# Table of densities of states near the Fermi level for crystals of three elements

We calculated the densities of states near the Fermi level of 6 crystals of three elements. The method was r2SCAN, and the program was GPAW. The crystal structures were relaxed beforehand with PBE. The mean atomic mass is not a calculated result. It follows from the formula.

```
crystal,structure,DOS within 0.2 eV of the Fermi level (states/eV per atom),mean atomic mass (u)
NbReB,Fmmm,0.643,97
ZnNiCu2,P4/mmm,0.274,63
Ge2Sn3Pb,P3m1,0.161,118
AlInTe2,R-3m,0.149,99
Bi2SeC,Cm,0.093,127
Si6SnC,R3m,0.057,37
```

The density of states near the Fermi level ranges from 0.057 states/eV per atom for Si6SnC to 0.643 states/eV per atom for NbReB. In this table, the density of states near the Fermi level and the mean atomic mass show no clear relation.